**Calculated mean nearest-neighbour distance, density, band gap and formation energy for crystals that contain indium**

Here are calculated values for 7 crystals that contain indium, covering mean nearest-neighbour distance, density, band gap and formation energy, obtained with PBE+D3 using SIESTA 5.4.2.

| crystal | structure | mean nearest-neighbour distance (Å) | density (g/cm³) | band gap (eV) | formation energy (eV/atom) |
|---|---|---|---|---|---|
| Al7InP8 | R3m | 2.39 | 2.67 | 1.0 | -0.5785 |
| AlGaInAs3 | Cm | 2.51 | 4.75 | 0.3 | -0.3580 |
| In5As3P2 | R3m | 2.61 | 5.10 | 0.0 | -0.2402 |
| Ga3In2As5 | C2 | 2.53 | 5.22 | 0.0 | -0.3240 |
| In4TeSe2S | P3m1 | 2.71 | 5.22 | 0.1 | -0.5165 |
| GaInSb2 | Ima2 | 2.74 | 5.40 | 0.0 | -0.1340 |
| In3Sb3Te8Se | Cm | 2.96 | 6.33 | 0.0 | -0.2546 |

Of all the entries, In3Sb3Te8Se shows the largest mean nearest-neighbour distance (2.96 Å) and Al7InP8 the smallest (2.39 Å). There is a general tendency for the mean nearest-neighbour distance to be larger where the density is higher, with some exceptions. One pair that goes against the trend is Ga3In2As5 and In5As3P2. The density is 5.22 g/cm³ for Ga3In2As5 and 5.10 g/cm³ for In5As3P2, while the mean nearest-neighbour distance is 2.53 Å and 2.61 Å, so the mean nearest-neighbour distance of Ga3In2As5 is smaller despite its higher density.

The band gaps from PBE+D3 are generally smaller than what is measured.